Table of maximum atomic spin moment, density and volume per atom, crystals of three elements

The table holds calculated maximum atomic spin moment, density and volume per atom of 14 crystals of three elements. Method: PBE. Program: the unnamed code. The mean atomic mass comes from the formula, not from the calculations.

```
crystal   structure  max. spin moment of an atom (μB)  density (g/cm³)  volume per atom (Å³)  mean atomic mass (u)
CoIrRu2        P3m1                               1.8            14.07                  13.4                 113.3
FeCoPd2        Pmmm                               3.1             9.98                  13.6                  81.9
MnPd2Sb     Heusler                               4.0             9.53                  17.0                  97.4
Fe2Co2Ni        R3m                               2.5             8.49                  11.3                  57.6
CeCu2Ge2     I4/mmm                               0.6             7.73                  17.7                  82.5
GdGeSn        I-4m2                               7.0             7.43                  26.0                 116.2
Co2SnO4        Imma                               2.5             6.01                  11.9                  42.9
Al5CoNi4       P4/m                               0.3             5.92                  12.0                  42.9
TaVSe5           Pm                               0.9             5.54                  26.9                  89.5
CaNi2Se4     spinel                               0.5             4.94                  22.7                  67.6
Mn3Cr3O8       R-3m                               3.9             4.81                  11.1                  32.1
TiV3O8         Cmmm                               0.8             4.49                  10.1                  27.4
Ti3VO8         P2/m                               0.8             4.24                  10.5                  26.9
Cu2P2O7        C2/m                               0.6             3.87                  11.8                  27.4
```

The volume per atom is largest for TaVSe5 (26.9 Å³) and smallest for TiV3O8 (10.1 Å³). Crystals with a larger volume per atom mostly have a higher mean atomic mass as well. Compare CaNi2Se4 and CoIrRu2. For CaNi2Se4, the volume per atom is 22.7 Å³, for CoIrRu2 it is 13.4 Å³. So the volume per atom of CaNi2Se4 is larger. But the mean atomic mass of CaNi2Se4, 67.6 u, is lower than that of CoIrRu2, 113.3 u.